# A look at Poisson's ratio and elastic constant C33 in crystals that contain carbon

Here are 12 crystals that contain carbon with their Poisson's ratio and elastic constant C33. Every value comes from an r2SCAN+D3(BJ) calculation run in the unnamed code.

```
crystal        structure  Poisson's ratio  C33 (GPa)
Se2C              rutile           0.3245          8
CS2               rutile           0.3303          9
CO2               rutile           0.2843         15
CuH12C4Br2N20       P4nc           0.3693         24
CuH12C4N20F2        P4nc           0.2526         27
CuH12C4N20Cl2       P4nc           0.2851         30
CSO                  R3m           0.2582         31
TeCO                 R3m           0.2356         31
SeCO                 R3m           0.2440         32
TiNbAsC           P4/mmm           0.2536        421
TiNbPC            P4/mmm           0.2340        475
TiNbCN            P4/mmm           0.2182        688
```

Here elastic constant C33 and Poisson's ratio pull in opposite directions. Where the elastic constant C33 is higher, the Poisson's ratio is usually lower. TiNbAsC and TeCO go against this trend. TiNbAsC has the higher elastic constant C33 (421 GPa against 31 GPa), yet its Poisson's ratio is higher, at 0.2536 against 0.2356. CuH12C4Br2N20 and Se2C break the pattern too: CuH12C4Br2N20 has the higher elastic constant C33 (24 GPa against 8 GPa), yet its Poisson's ratio is higher than that of Se2C (0.3693 against 0.3245). On average, the elastic constant C33 is 528 GPa for the 3 crystals that contain niobium and 23 GPa for the others.